### Values of lattice parameter a and density in crystals of the Cu3Au type

Calculated lattice parameter a and density (method r2SCAN, code VASP 6.6.1) are tabulated for 15 crystals of the Cu3Au type. The mean atomic mass is not a result of the calculations. It follows from the formula.

| crystal | a (Å) | mean atomic mass (u) | density (g/cm³) |
|---|---|---|---|
| TiPt3 | 3.93 | 158.28 | 17.4 |
| ZrPt3 | 4.02 | 169.12 | 17.2 |
| CuAu3 | 4.01 | 163.61 | 16.8 |
| Ta3N | 3.94 | 139.21 | 15.1 |
| Ta3Ga | 4.11 | 153.14 | 14.7 |
| Ta3Br | 4.20 | 155.69 | 13.9 |
| Cu3Pt | 3.69 | 96.43 | 12.8 |
| KRh3 | 4.06 | 86.96 | 8.7 |
| BiTe3 | 4.91 | 147.94 | 8.3 |
| La3Tl | 5.07 | 155.28 | 7.9 |
| Sn3O | 4.42 | 93.03 | 7.2 |
| In3As | 4.63 | 104.85 | 7.0 |
| Zr3O | 4.18 | 72.42 | 6.6 |
| Ga3Se | 4.37 | 72.03 | 5.7 |
| Si3Te | 4.24 | 52.96 | 4.6 |

- In the table, Cu3Pt has the smallest lattice parameter a, 3.69 Å, and La3Tl the largest, 5.07 Å.
- Density and lattice parameter a mostly move in opposite directions in this set.
- La3Tl and Si3Te do not follow this: La3Tl has the higher density (7.9 g/cm³ against 4.6 g/cm³), but its lattice parameter a is larger (5.07 Å against 4.24 Å).
- The mean lattice parameter a is 3.88 Å for the 3 crystals that contain platinum and 4.34 Å for all others.